We ran PBEsol calculations in VASP for 7 point defects in crystals that contain palladium. The table shows the resulting defect formation energy and maximum shift of a host atom.

| crystal | crystal structure | defect | defect formation energy (eV) | max. shift of a host atom (Å) |
|---|---|---|---|---|
| Pd | hcp | Pd vacancy, cell of 35 atoms | 1.3 | 0.053 |
| CaPd2Si2 | I4/mmm | Pd vacancy, cell of 24 atoms | 2.2 | 0.102 |
| PdBi | NiAs type | H interstitial, cell of 33 atoms | 0.5 | 0.172 |
| PdTe | NiAs type | Te-on-Pd antisite, cell of 32 atoms | 1.3 | 0.209 |
| K2PdCl4 | P4/mmm | Cl vacancy, cell of 27 atoms | 2.5 | 0.215 |
| PdPt3Si3Ge | Pm | Pt vacancy (next to 1 Ge, 2 Pd, 2 Pt and 5 Si), cell of 31 atoms | 2.2 | 0.215 |
| AlPd6BBi | P-6 | B interstitial, cell of 28 atoms | 0.4 | 0.784 |

Knowing the defect formation energy of a crystal in this table does not help you guess its maximum shift of a host atom. The defect formation energy is highest for the Cl vacancy in K2PdCl4 (2.5 eV) and lowest for the B interstitial in AlPd6BBi (0.4 eV).

The defects are neutral. Their energies are for atoms exchanged with the pure elements.